We calculated the Debye temperature and volume per atom of 17 crystals of space group Fmm2 with PET-OMAD-S. The calculations were run in UPET, and the results are collected in the table below. The mean atomic mass needs no calculation of this kind, since it is fixed by the formula of each crystal.

<table>
<tr><th>crystal</th><th>elastic Debye temperature (K)</th><th>volume per atom (Å³)</th><th>mean atomic mass (u)</th></tr>
<tr><td>Zr3WSi2</td><td>414</td><td>17.4</td><td>85.6</td></tr>
<tr><td>Si3Pb</td><td>261</td><td>25.6</td><td>72.9</td></tr>
<tr><td>Cs2Au2Br3Cl3</td><td>117</td><td>30.9</td><td>100.6</td></tr>
<tr><td>Si3Ge</td><td>397</td><td>21.8</td><td>39.2</td></tr>
<tr><td>W2MoSi4Ge2</td><td>549</td><td>13.9</td><td>80.1</td></tr>
<tr><td>ZrHf3Ga2</td><td>279</td><td>19.3</td><td>127.7</td></tr>
<tr><td>Mg2Hg2Te3Se</td><td>142</td><td>32.2</td><td>113.9</td></tr>
<tr><td>Cs2Ag2Br3Cl3</td><td>155</td><td>29.1</td><td>82.8</td></tr>
<tr><td>Cs2Cu2Br3Cl3</td><td>156</td><td>27.6</td><td>73.9</td></tr>
<tr><td>Ge3Sn</td><td>220</td><td>27.1</td><td>84.1</td></tr>
<tr><td>Zn4Cd2Hg2P4Br3Cl</td><td>191</td><td>25.4</td><td>80.4</td></tr>
<tr><td>Al8Bi2Sb3As3</td><td>270</td><td>27.3</td><td>76.5</td></tr>
<tr><td>V3WSi2</td><td>526</td><td>13.2</td><td>65.5</td></tr>
<tr><td>CuAg11Sn4</td><td>209</td><td>17.8</td><td>107.8</td></tr>
<tr><td>Al4In4Sb7As</td><td>229</td><td>30.8</td><td>93.4</td></tr>
<tr><td>Si2GeSn</td><td>297</td><td>25.3</td><td>61.9</td></tr>
<tr><td>NbWMo5</td><td>373</td><td>15.7</td><td>108.1</td></tr>
</table>

- The highest Debye temperature in the table belongs to W2MoSi4Ge2 (549 K). The lowest Debye temperature belongs to Cs2Au2Br3Cl3 (117 K).
- Broadly, the volume per atom moves against the Debye temperature: a higher Debye temperature mostly goes with a smaller volume per atom.
- Al8Bi2Sb3As3 and CuAg11Sn4 show an exception. The Debye temperature is higher for Al8Bi2Sb3As3 (270 K, against 209 K for CuAg11Sn4), yet the volume per atom of Al8Bi2Sb3As3 is larger: 27.3 Å³ against 17.8 Å³.
- Comparing Al4In4Sb7As with Zn4Cd2Hg2P4Br3Cl gives one more exception: Al4In4Sb7As has a higher Debye temperature, 229 K against 191 K, yet a larger volume per atom, 30.8 Å³ against 25.4 Å³.
- A simple case is the series Cs2Cu2Br3Cl3 156 K, Cs2Ag2Br3Cl3 155 K, Cs2Au2Br3Cl3 117 K: one element steps down its group, and with every step the Debye temperature falls.